Crystals that contain silver: refractive index and band gap

6 crystals that contain silver with their refractive index and band gap, calculated with LDA in VASP 6.6.1. Structures were relaxed beforehand with r2SCAN. Mean atomic mass follows from the formula, not from the calculations.

| crystal | structure | long-wavelength refractive index | band gap (eV) | mean atomic mass (u) |
|---|---|---|---|---|
| LaAgO2 | P6_3/mmc | 2.198 | 2.8 | 69.69 |
| Mg2AlAgS4 | I-42m | 2.235 | 2.2 | 38.96 |
| CaMgAlAgS4 | I-4 | 2.219 | 2.0 | 40.93 |
| AgPN2 | I-42d | 2.469 | 1.9 | 41.71 |
| AlAgS2 | P6_3/mmc | 2.706 | 1.5 | 49.74 |
| Ag2AsPN4 | I-4 | 2.576 | 1.3 | 47.21 |

Mostly, a crystal with a higher refractive index has a smaller band gap. An exception is Mg2AlAgS4: its refractive index is higher than that of CaMgAlAgS4 (2.235 against 2.219), yet its band gap is larger (2.2 eV against 2.0 eV). LaAgO2 has the largest band gap (2.8 eV), and Ag2AsPN4 has the smallest band gap (1.3 eV). Some of these crystals exist only on paper, and calculations of this kind cannot tell whether they can be made.